A survey of maximum atomic spin moment and defect formation energy in point defects in crystals that contain tungsten

The following table gathers calculated values of the maximum atomic spin moment and defect formation energy for 8 point defects in crystals that contain tungsten. All of them come from PBEsol calculations carried out in Quantum ESPRESSO.

```
crystal    crystal structure                                                                                      defect  max. spin moment of an atom (μB)  defect formation energy (eV)
CrWO4                P-42_1m                                                           Li interstitial, cell of 25 atoms                               1.3                        -0.936
WO3                ReO3 type                                                                 W vacancy, cell of 31 atoms                               0.7                        18.540
CrW3C2N2                Fmm2  W vacancy (next to 4 C and 2 N), −2.4% biaxial strain in the (001) plane, cell of 23 atoms                               0.7                         3.716
WTeSe                      –                                                   W-on-Te antisite, sheet, cell of 36 atoms                               0.7                         5.214
VWS4                       –                                                          V vacancy, sheet, cell of 35 atoms                               0.4                         6.498
W3MoO12                   P4                                                   W vacancy (site 2 of 3), cell of 31 atoms                               0.3                        17.628
WMoO6                   P4/n                                                                 W vacancy, cell of 31 atoms                               0.3                        16.830
Li12WMoN8              P-4m2                                                  Li vacancy (site 1 of 4), cell of 43 atoms                               0.1                         3.299
```

Of the crystals in the table, the Li interstitial in CrWO4 has the largest maximum atomic spin moment, at 1.3 μB, and the Li vacancy in Li12WMoN8 the smallest, at 0.1 μB. No clear connection between the maximum atomic spin moment and the defect formation energy emerges from these data. If we separate out the 3 crystals that contain molybdenum, their mean maximum atomic spin moment comes to 0.2 μB, while the rest average 0.8 μB. Here the defects carry no charge, and their energies assume that atoms are exchanged with the pure elements.